So far I have finished 11 crystals that contain tungsten. The table shows their mean nearest-neighbour distance, density and formation energy, all calculated with PBEsol in VASP.

\begin{tabular}{lrrrr}
\hline
crystal & structure & mean nearest-neighbour distance (Å) & density (g/cm³) & formation energy (eV/atom) \\
\hline
Hf3WO8 & P-4m2 & 2.0742 & 11.192 & -3.083 \\
Ca2MgWO6 & P2\_1/c & 2.0177 & 5.540 & -2.869 \\
CrWO6 & P4cc & 1.7296 & 5.566 & -1.843 \\
Re2WO9 & P4/mmm & 1.8849 & 7.175 & -1.838 \\
V2WN3 & P-62c & 2.0846 & 10.126 & -1.128 \\
WPN3 & Amm2 & 1.7097 & 6.402 & -0.430 \\
WMo3C4 & Imm2 & 2.1822 & 10.564 & -0.227 \\
NbW2C3 & Cm & 2.1828 & 12.928 & -0.222 \\
Zr2Cr2ReW & C2/m & 2.7094 & 11.258 & -0.171 \\
GaW3N & Pm-3m & 2.2110 & 15.489 & 0.025 \\
Co2W & I4/mmm & 2.4950 & 13.893 & 0.120 \\
\hline
\end{tabular}

As far as I can see, the mean nearest-neighbour distance tends to follow the density: where the density is higher, the mean nearest-neighbour distance is usually larger too. The trend does not hold for WPN3 and Ca2MgWO6. Although the density of WPN3 is higher (6.402 g/cm³ compared with 5.540 g/cm³), its mean nearest-neighbour distance of 1.7097 Å is smaller than the 2.0177 Å of Ca2MgWO6.